Calculations with MACE-MPA-0 in MACE gave the longitudinal speed of sound and elastic constant C11 of 14 crystals that contain calcium, which the table reports.

\begin{tabular}{lrrr}
\hline
crystal & structure & longitudinal speed of sound (km/s) & C11 (GPa) \\
\hline
Ca3Au8 & Im-3m & 2.2 & 47.86 \\
CaHg & CsCl type & 2.7 & 50.81 \\
CaLiZn2 & F-43m & 3.5 & 54.69 \\
Ca6SiBiN2 & Fm-3m & 5.1 & 83.22 \\
Ca3BiN & Pm-3m & 4.7 & 96.74 \\
CaGe2 & R-3m & 4.8 & 96.94 \\
Ca2Zn3O5 & R3m & 5.4 & 138.88 \\
Ca2ZnO3 & P-3m1 & 6.5 & 190.25 \\
CaMgAl4O8 & F-43m & 8.6 & 212.54 \\
CaMoSnO6 & P312 & 5.7 & 218.60 \\
Ca2GaOsO6 & Fm-3m & 6.4 & 258.86 \\
BaCaSn2O6 & Fm-3m & 6.5 & 268.45 \\
CaLaAl2O6 & Fm-3m & 7.4 & 272.32 \\
SrCaNb2O6 & P4/mmm & 7.3 & 353.91 \\
\hline
\end{tabular}

SrCaNb2O6 shows the highest elastic constant C11 in the table, 353.91 GPa. The lowest elastic constant C11, 47.86 GPa, belongs to Ca3Au8. Across the table, the longitudinal speed of sound mostly increases with the elastic constant C11. BaCaSn2O6 and CaMgAl4O8 depart from this tendency. The elastic constant C11 of BaCaSn2O6 is higher (268.45 GPa against 212.54 GPa), but its longitudinal speed of sound is lower (6.5 km/s against 8.6 km/s). CaMoSnO6 and Ca2ZnO3 form another exception. Of the two, CaMoSnO6 has the higher elastic constant C11, 218.60 GPa against 190.25 GPa, but its longitudinal speed of sound of 5.7 km/s is lower than the 6.5 km/s of Ca2ZnO3.